Calculated minimum direct gaps for crystals of space group R3m

Below are calculated minimum direct gaps for 8 crystals of space group R3m. Method: optB88-vdW, program: CP2K 2026.2. Structures: relaxed earlier with PBEsol, then used as they were. The mean atomic mass column isn't a calculated result. It follows directly from the formula.

| crystal | mean atomic mass (u) | minimum direct gap (eV) |
|---|---|---|
| MgSiN2 | 20.1 | 1.528 |
| HfSiC2 | 57.6 | 1.305 |
| InGaZnO4 | 44.8 | 1.231 |
| TlBiTeSe | 155.0 | 0.228 |
| Sn4SeS7 | 64.9 | 0.913 |
| Si7SnC8 | 25.7 | 2.554 |
| ScAlN2 | 25.0 | 3.221 |
| ZnS | 48.7 | 2.154 |

On the whole, minimum direct gap goes down as mean atomic mass goes up: where the mean atomic mass is higher, the minimum direct gap tends to be smaller. This does not hold for Si7SnC8 and MgSiN2, though: the mean atomic mass of Si7SnC8 is higher (25.7 u compared with 20.1 u), yet its minimum direct gap is larger than that of MgSiN2 (2.554 eV compared with 1.528 eV). ScAlN2 has the largest minimum direct gap in the table at 3.221 eV, and TlBiTeSe the smallest at 0.228 eV.